### Calculated minimum direct gap, static permittivity and volume per atom of crystals that contain magnesium

Below are 12 crystals that contain magnesium with their minimum direct gap, static permittivity and volume per atom, all computed with PBE+D3(BJ) using VASP 6.6.1.

```
crystal            minimum direct gap (eV)  static relative permittivity  volume per atom (Å³)
MgF2 (CdI2 type)                      6.80                          4.15                11.988
Li2MgO2 (P-3m1)                       5.24                          8.48                 8.309
MgCl2 (P-4m2)                         5.02                          4.86                26.163
Mg2BrCl3 (P3m1)                       4.61                          5.67                23.065
MgBr2 (CdI2 type)                     4.38                          6.22                26.302
MgCl2 (Pmma)                          4.36                         13.22                22.683
MgCl2 (Cmcm)                          3.94                          7.02                25.456
MgCl2 (fluorite)                      3.79                         23.64                20.681
MgI2 (P6_3mc)                         3.77                          7.44                33.546
MgZnO2 (Pmma)                         2.40                         11.78                11.308
MgSn3O4 (Amm2)                        2.02                         15.09                17.314
MgSnS2 (I4mm)                         1.31                         74.45                21.050
```

On the whole, the minimum direct gap is smaller for crystals whose static permittivity is higher. An exception: Li2MgO2 has a higher static permittivity than MgBr2 (8.48 against 6.22), yet its minimum direct gap is larger (5.24 eV against 4.38 eV). MgCl2 (Pmma) is another exception: its static permittivity is higher than that of MgI2 (13.22 against 7.44), yet its minimum direct gap, 4.36 eV, is larger than the 3.77 eV of MgI2.